Below are the calculated gap between filled and empty levels and maximum atomic spin moment of 10 point defects in crystals that contain aluminium. All values were obtained with r2SCAN+rVV10 in the unnamed plane-wave code. All structures were relaxed with r2SCAN before these calculations.

| crystal | crystal structure | defect | gap between filled and empty levels (eV) | max. spin moment of an atom (μB) |
|---|---|---|---|---|
| AlGaIn2As2P2 | Fmm2 | Fe-doped, cell of 32 atoms | 0.303 | 3.50 |
| BaAl2O4 | P6_322 | Cd-doped, cell of 42 atoms | 0.000 | 0.17 |
| Al2Ga2GeO8 | C2/m | N-doped, cell of 26 atoms | 2.056 | 0.64 |
| AlGaB4N6 | Cm | Pb-doped, cell of 72 atoms | 0.574 | 0.22 |
| Al5HO8 | P6_3mc | Zn-doped, cell of 28 atoms | 0.000 | 0.23 |
| AlCuO2 | P6_3/mmc | Br-doped, cell of 32 atoms | 0.000 | 0.18 |
| MnAlO3 | P-1 | N-doped, cell of 30 atoms | 1.042 | 3.22 |
| AlN | wurtzite | middle pair of Na dopants, cell of 48 atoms | 0.209 | 0.56 |
| AlGa2In3N6 | Cm | Cd-doped, cell of 36 atoms | 0.000 | 0.18 |
| Na7Al3O8 | P-1 | Na vacancy (site 4 of 7), cell of 35 atoms | 0.015 | 0.23 |

Fe-doped AlGaIn2As2P2 shows the largest maximum atomic spin moment, 3.50 μB, while Cd-doped BaAl2O4 shows the smallest maximum atomic spin moment, 0.17 μB. In most cases, a larger gap between filled and empty levels goes with a larger maximum atomic spin moment. The tendency does not hold for N-doped Al2Ga2GeO8 and Fe-doped AlGaIn2As2P2. The gap between filled and empty levels of N-doped Al2Ga2GeO8 is larger, 2.056 eV against 0.303 eV, but its maximum atomic spin moment, 0.64 μB, is smaller than that of Fe-doped AlGaIn2As2P2, 3.50 μB. The tendency also fails for Pb-doped AlGaB4N6 relative to AlN (middle pair of Na dopants). With a larger gap between filled and empty levels of 0.574 eV compared with 0.209 eV, Pb-doped AlGaB4N6 nevertheless shows a smaller maximum atomic spin moment, 0.22 μB against 0.56 μB.